### Summary of density of states near the Fermi level and defect formation energy for point defects in crystals that contain titanium

All values in the table are calculated. They cover the density of states near the Fermi level and defect formation energy of 9 point defects in crystals that contain titanium and come from PBEsol runs in Quantum ESPRESSO.

| crystal | crystal structure | defect | DOS within 0.4 eV of the Fermi level (states/eV per atom) | defect formation energy (eV) |
|---|---|---|---|---|
| Ti3TaAl8 | Cm | N interstitial, cell of 25 atoms | 0.469 | -1.29 |
| TiTaNbN3 | P-6 | Ta-on-Ti antisite, cell of 36 atoms | 0.212 | 0.30 |
| TiTaAl2 | Amm2 | Ta vacancy (site 3 of 3), cell of 23 atoms | 0.716 | 1.82 |
| Ti3AlC | Pm-3m | C vacancy, cell of 34 atoms | 0.755 | 2.44 |
| HfTi2CN2 | P3m1 | N vacancy (next to 3 Hf and 3 Ti), +2.4% biaxial strain in the (0001) plane, cell of 23 atoms | 0.335 | 3.04 |
| TiNbCN | R3m | N interstitial, cell of 29 atoms | 0.323 | 3.15 |
| TiAs | P6_3/mmc | As vacancy (site 2 of 2), cell of 31 atoms | 0.580 | 3.66 |
| TiO | C2/m | O vacancy (site 3 of 3), cell of 29 atoms | 0.505 | 5.94 |
| TiNbC2 | R-3m | Ti vacancy, cell of 27 atoms | 0.275 | 7.08 |

At the top end, the Ti vacancy in TiNbC2 reaches a defect formation energy of 7.08 eV, and at the bottom end the N interstitial in Ti3TaAl8 has -1.29 eV. We see no obvious link between defect formation energy and density of states near the Fermi level in this set. The mean defect formation energy is 0.28 eV for the 3 crystals that contain tantalum and 4.22 eV for the others.